## Mean nearest-neighbour distance and density of states near the Fermi level of crystals that contain hafnium

For 18 crystals that contain hafnium, mean nearest-neighbour distance and density of states near the Fermi level were calculated with LAK using VASP 6.6.1. The results are tabulated below. Mean atomic masses are taken from the formulas, not from the calculations.

```
crystal     structure  mean nearest-neighbour distance (Å)  mean atomic mass (u)  DOS within 0.2 eV of the Fermi level (states/eV per atom)
HfAl          WC type                               2.9925                 102.7                                                      0.981
HfIr3      Cu3Au type                               2.8097                 188.8                                                      0.671
ScHf5           P-62m                               3.1729                 156.2                                                      0.588
HfAlC2           R-3m                               2.2297                  57.4                                                      0.514
HfV4N5           I4/m                               2.0113                  45.2                                                      0.503
HfBe2          P6/mmm                               2.3638                  65.5                                                      0.464
HfTiNb2N4        P2/m                               2.1868                  58.5                                                      0.403
HfV2C3          P-3m1                               2.1508                  52.7                                                      0.347
HfTa2MoC4         R3m                               2.2388                  85.5                                                      0.312
HfNb2C3         P-3m1                               2.2815                  66.7                                                      0.269
Hf4CN3          Pm-3m                               2.2871                  96.0                                                      0.247
Hf2InC       P6_3/mmc                               2.5055                 121.0                                                      0.231
HfTiWSi6           P2                               2.5541                  64.3                                                      0.225
HfRu        CsCl type                               2.8278                 139.8                                                      0.147
ZrHf3C4          Cmmm                               2.3348                  84.3                                                      0.112
HfC         rock salt                               2.3312                  95.3                                                      0.108
HfSe          WC type                               2.7390                 128.7                                                      0.066
HfS           WC type                               2.6245                 105.3                                                      0.056
```

The density of states near the Fermi level is highest for HfAl, at 0.981 states/eV per atom, and lowest for HfS, at 0.056 states/eV per atom. The density of states near the Fermi level and the mean atomic mass show no clear relation in this table.